### Calculated net spin moment per atom and density of states near the Fermi level of films that contain germanium

Using CP2K with LDA, the net spin moment per atom and density of states near the Fermi level were calculated for 7 films that contain germanium, and the table below gives the values. All calculations start from structures relaxed earlier with PBE.

| crystal | crystal structure | film | net moment per atom (μB) | DOS within 0.2 eV of the Fermi level (states/eV per atom) |
|---|---|---|---|---|
| Ti4GaSi2Ge(010) | – | 10 Å, Ge at the surface | 0.1 | 0.895 |
| MnNiGe(11-20) | P6_3/mmc | 6.1 Å | 1.2 | 0.881 |
| Fe3Ge(111) | Cu3Au type | 10.5 Å | 1.7 | 0.723 |
| FeGe(10-10) | P6/mmm | 5.7 Å | 0.9 | 0.698 |
| TiVGe4(110) | F222 | 8.6 Å | 0.2 | 0.660 |
| MnNi2Ge(110) | Heusler | 8.2 Å | 1.1 | 0.654 |
| CrGeTe2(10-10) | P-3m1 | 3.6 Å | 1.0 | 0.575 |

Comparing density of states near the Fermi level with net spin moment per atom across the table reveals no clear pattern. For TiVGe4(110), the density of states near the Fermi level is 0.660 states/eV per atom and the net spin moment per atom is 0.2 μB. For MnNi2Ge(110), the density of states near the Fermi level is nearly the same at 0.654 states/eV per atom, while the net spin moment per atom is clearly different at 1.1 μB.